## Calculated formation energy, mean nearest-neighbour distance and minimum direct gap of crystals that contain bismuth

In the following table I have gathered the formation energy, mean nearest-neighbour distance and minimum direct gap of 10 crystals that contain bismuth, which were obtained from PBE calculations carried out in the unnamed code. The mean atomic mass in the table is not a result of the calculations, since it follows directly from the chemical formula.

| crystal | formation energy (eV/atom) | mean nearest-neighbour distance (Å) | minimum direct gap (eV) | mean atomic mass (u) |
|---|---|---|---|---|
| NaBiO2 (C2/m) | -1.24 | 2.1968 | 1.636 | 66.0 |
| Cs4NbBiCl12 (R-3m) | -1.64 | 2.7724 | 0.650 | 69.9 |
| ScBiO3 (R3m) | -2.32 | 2.0628 | 3.457 | 60.4 |
| TaNb2BiO10 (Amm2) | -2.12 | 1.8983 | 1.261 | 52.6 |
| Ba2BiSbO6 (R-3) | -2.01 | 2.2052 | 2.602 | 70.1 |
| Au2BiSbSe4 (Cc) | -0.18 | 2.5444 | 1.057 | 130.1 |
| KZr2BiO6 (Fm-3m) | -2.42 | 2.2542 | 0.874 | 52.7 |
| NaBiO2 (P2_1/m) | -1.23 | 2.2046 | 1.798 | 66.0 |
| ScBiO3 (R-3c) | -2.26 | 2.1524 | 2.089 | 60.4 |
| Cs4NbBiBr12 (R-3m) | -1.41 | 2.9346 | 0.523 | 99.6 |

Of all the crystals in the table, Au2BiSbSe4 has the highest formation energy at -0.18 eV/atom, while KZr2BiO6 has the lowest formation energy at -2.42 eV/atom. The formation energy and the mean atomic mass appear to be linked, since a higher formation energy generally comes with a higher mean atomic mass in this set. When NaBiO2 (C2/m) and Ba2BiSbO6 are compared, the tendency is reversed: NaBiO2 (C2/m) has the higher formation energy, -1.24 eV/atom against -2.01 eV/atom, yet its mean atomic mass is lower, 66.0 u against 70.1 u. The mean formation energy of the other crystals is -1.08 eV/atom, while the 7 that contain oxygen reach a mean of -1.94 eV/atom.